# Crystals that contain fluorine: band gaps

The table lists the band gaps of 13 crystals that contain fluorine, calculated with PBE in Elk 10.4.9. Prior to these calculations, the structures were relaxed with PBEsol. The mean atomic mass is not a calculated result but follows from the formula.

```
crystal,band gap (eV),mean atomic mass (u)
ZrNF (half-Heusler),3.2,41.4
BaCaF4 (R-3m),6.6,42.2
LaAgF4 (P-6m2),2.6,53.8
CaF2 (Pnma),7.9,26.0
SrMgF4 (P4/mmm),5.9,31.3
AgF (CsCl type),0.0,63.4
CaF2 (Pmc2_1),6.4,26.0
CsHgF3 (cubic perovskite),0.7,78.1
RbIF2 (R-3m),2.5,62.6
K2MgF4 (I4/mmm),6.7,25.5
AgHF2 (R-3m),1.6,36.7
CsYF4 (R-3m),7.1,49.6
Cd2PF (R-3m),0.0,68.7
```

For the 3 crystals that contain calcium, the mean band gap is 7.0 eV. For the remaining crystals it is 3.0 eV. In most cases, a larger band gap goes with a lower mean atomic mass. The tendency does not hold for CsYF4 and SrMgF4. The band gap of CsYF4 is larger, 7.1 eV against 5.9 eV, but its mean atomic mass, 49.6 u, is higher than that of SrMgF4, 31.3 u.